# A table of crystals of four elements with their elastic constant C33, volume per atom and longitudinal speed of sound

We calculated the elastic constant C33, volume per atom and longitudinal speed of sound for 17 crystals of four elements with PET-OMat-S in UPET. The results are given in the table.

```
crystal	structure	C33 (GPa)	volume per atom (Å³)	longitudinal speed of sound (km/s)
CdPb4Te4S	R3m	52.63	32.29	2.5
Hg4TeSe2S	P4/mmm	76.06	25.31	2.8
MnAlSbS	R3m	81.82	25.85	4.5
In8Sb3As4N	P3m1	84.93	30.42	3.3
KLaSn2S6	P4/mmm	102.81	25.49	4.5
Zn3Cd5SeS7	P3m1	105.52	24.32	4.3
GaB3SbAs3	R3m	192.76	17.44	5.9
BaCaMn2O6	P4/mmm	218.91	11.92	6.3
Ca2TiCoO6	P4/mmm	247.77	11.06	8.0
TiCrAlC	P-3m1	270.25	12.54	7.9
NbCuRhRu	P4mm	346.17	14.59	5.4
TiAlCN	P4/mmm	365.05	9.60	10.0
Y2ScAlN4	R-3m	366.42	12.34	7.7
AlBPN	P3m1	383.07	11.65	9.9
Nb2VCN2	I4/mmm	422.12	10.65	7.8
Sc2AlGaN4	R3m	445.73	10.32	8.7
Hf2TiCrN4	P-3m1	500.18	10.92	6.4
```

The volume per atom was largest for CdPb4Te4S and smallest for TiAlCN, with values of 32.29 Å³ and 9.60 Å³. As a rule, though not without exceptions, the crystals with the larger volume per atom were those with the lower longitudinal speed of sound. One exception was TiCrAlC. Its volume per atom of 12.54 Å³ was larger than the 10.92 Å³ of Hf2TiCrN4, but its longitudinal speed of sound of 7.9 km/s was higher than the 6.4 km/s of Hf2TiCrN4. Averaged over the 5 crystals that contain sulfur, the volume per atom was 26.65 Å³. The remaining crystals averaged 13.62 Å³.